### Computed distance to the site's neighbours, change in volume per atom and substitution energy across point defects in crystals that contain zinc

Here are 8 point defects in crystals that contain zinc, with their distance to the site's neighbours, change in volume per atom and substitution energy as calculated with PBEsol using the unnamed code.

<table>
<tr><th>crystal</th><th>crystal structure</th><th>defect</th><th>mean distance to neighbours (Å)</th><th>change in volume (%)</th><th>substitution energy (eV)</th></tr>
<tr><td>Cu2ZnSnSe4</td><td>I-42m</td><td>Y-doped, cell of 32 atoms</td><td>2.69</td><td>0.814</td><td>-2.5</td></tr>
<tr><td>ZnSnP2</td><td>I-42d</td><td>Er-doped, cell of 32 atoms</td><td>2.67</td><td>0.965</td><td>-0.2</td></tr>
<tr><td>Cu2ZnSnS4</td><td>I-4</td><td>Y-doped, cell of 32 atoms</td><td>2.57</td><td>0.894</td><td>-2.8</td></tr>
<tr><td>ZnBe6Ni</td><td>R-3m</td><td>Fe-doped, cell of 32 atoms</td><td>2.43</td><td>1.208</td><td>0.1</td></tr>
<tr><td>ZnSiP2</td><td>I-42d</td><td>Ge-doped, cell of 32 atoms</td><td>2.32</td><td>0.642</td><td>0.4</td></tr>
<tr><td>Mg2ZnCdO4</td><td>P3m1</td><td>P-doped, cell of 32 atoms</td><td>2.30</td><td>3.158</td><td>3.9</td></tr>
<tr><td>Zn2SiO4</td><td>I-42d</td><td>In-doped, cell of 42 atoms</td><td>2.12</td><td>2.339</td><td>1.6</td></tr>
<tr><td>MgZn2O3</td><td>P3m1</td><td>Li-doped, cell of 48 atoms</td><td>1.99</td><td>-0.694</td><td>0.6</td></tr>
</table>

As a rule, the distance to the site's neighbours falls as the substitution energy rises in this table. The tendency has exceptions, among them P-doped Mg2ZnCdO4 and Li-doped MgZn2O3. Although the substitution energy of P-doped Mg2ZnCdO4 is higher, at 3.9 eV against 0.6 eV, its distance to the site's neighbours is larger: 2.30 Å against 1.99 Å. Looking at distance to the site's neighbours alone, Y-doped Cu2ZnSnSe4 leads with 2.69 Å, and Li-doped MgZn2O3 trails with 1.99 Å.